# Table of band gap, mean nearest-neighbour distance and density for crystals that contain tellurium

This table gives calculated band gap, mean nearest-neighbour distance and density for 12 crystals that contain tellurium. The method is r2SCAN, and the calculations were done in VASP.

```
crystal               band gap (eV)  mean nearest-neighbour distance (Å)  density (g/cm³)
Cs8TeSeS2 (C2/m)                2.2                                3.578            3.684
CsBiTe2 (R-3m)                  1.3                                3.345            5.971
ZnPb2Te3 (P-3m1)                0.0                                3.088            7.740
Pb2TeSe (P4mm)                  0.7                                3.030            7.882
Cs2TeI3Cl3 (Fmm2)               1.9                                2.999            3.995
SnTe2 (Pa-3)                    0.0                                2.920            5.649
Hg3SnTe2S2 (P4/mmm)             0.0                                2.879            8.351
MgCdHgTe3 (C222)                1.0                                2.818            5.723
Mg3PtTe2Se2 (Pmmm)              0.0                                2.763            6.231
MgZn2PbTe4 (P-4m2)              1.1                                2.748            5.324
Zn2CdSnTe2Se2 (Cmm2)            0.6                                2.624            5.407
AlCuTe2 (I-42d)                 1.7                                2.597            5.241
```

Among these crystals, Hg3SnTe2S2 has the highest density (8.351 g/cm³) and Cs8TeSeS2 the lowest density (3.684 g/cm³). Where the band gap is larger, the density is mostly lower. Compare Pb2TeSe with SnTe2. With 0.7 eV against 0.0 eV, Pb2TeSe has the larger band gap. Its density, however, is higher, at 7.882 g/cm³ against 5.649 g/cm³. The tendency also fails for CsBiTe2 and Zn2CdSnTe2Se2. With 1.3 eV against 0.6 eV, CsBiTe2 has the larger band gap, but its density is higher: 5.971 g/cm³ compared with 5.407 g/cm³ for Zn2CdSnTe2Se2. Crystals that contain caesium, 3 in all, average 4.550 g/cm³ in density, against 6.394 g/cm³ for the rest.